The table lists the density and c-axis Drude plasma energy of 13 crystals of space group P4/mmm, all calculated with r2SCAN in the unnamed plane-wave code.

```
crystal,density (g/cm³),c-axis Drude plasma energy (eV)
Al3NiCu2,5.916,6.5
MgZn2Cu,6.201,8.1
NbV3,7.031,7.5
AlCu3,7.478,8.8
AlNiCu2,7.600,5.5
Ti3Zn2W,8.110,2.0
Zn2CdCu,8.524,7.8
Pd4SiGe,9.165,8.6
HfTiCN,9.541,6.1
TaNbN2,11.739,9.8
CuAu,14.887,8.5
Pt4SiGe,15.188,9.1
CuPt,15.938,6.4
```

TaNbN2 has the highest c-axis Drude plasma energy in the table, 9.8 eV, and Ti3Zn2W the lowest, 2.0 eV. Knowing the c-axis Drude plasma energy of a crystal here tells little about its density. The c-axis Drude plasma energy hardly separates Pd4SiGe from CuAu, at 8.6 eV and 8.5 eV, while the density does, at 9.165 g/cm³ and 14.887 g/cm³.